Using VASP 6.6.1 with PBE, the volume per atom and density were calculated for 10 crystals that contain niobium. The table below shows what came out. The mean atomic mass is not a result of the calculations. It follows directly from the chemical formula.

| crystal | structure | mean atomic mass (u) | volume per atom (Å³) | density (g/cm³) |
|---|---|---|---|---|
| NbRh | Pmma | 97.9 | 15.9 | 10.2 |
| NbCo3 | P6_3/mmc | 67.4 | 12.0 | 9.4 |
| Nb3Sn | Cu3Au type | 99.4 | 18.9 | 8.7 |
| Nb5N | P4/nmm | 79.8 | 15.6 | 8.5 |
| NbH | WC type | 47.0 | 10.5 | 7.4 |
| CaNb3 | Cu3Au type | 79.7 | 20.6 | 6.4 |
| Ti2Nb2Ge | I4/mmm | 70.8 | 18.4 | 6.4 |
| Nb2C3 | Pm-3m | 44.4 | 13.1 | 5.6 |
| Nb3B5 | P-43m | 41.6 | 13.7 | 5.1 |
| NbAl2B3 | Cmmm | 29.9 | 10.8 | 4.6 |

The volume per atom spans a range from 10.5 Å³ for NbH up to 20.6 Å³ for CaNb3. These are the smallest and largest values in the table. As a rule, crystals with a higher mean atomic mass also have a larger volume per atom, though the rule does not hold in every case. NbRh does not follow this pattern. Its mean atomic mass of 97.9 u is higher than the 79.7 u of CaNb3, yet its volume per atom, 15.9 Å³, is smaller than that of CaNb3 (20.6 Å³). Looking only at the mean atomic mass, we could hardly tell Nb5N (79.8 u) from CaNb3 (79.7 u). Their volume per atom, however, is clearly different, with 15.6 Å³ for Nb5N and 20.6 Å³ for CaNb3.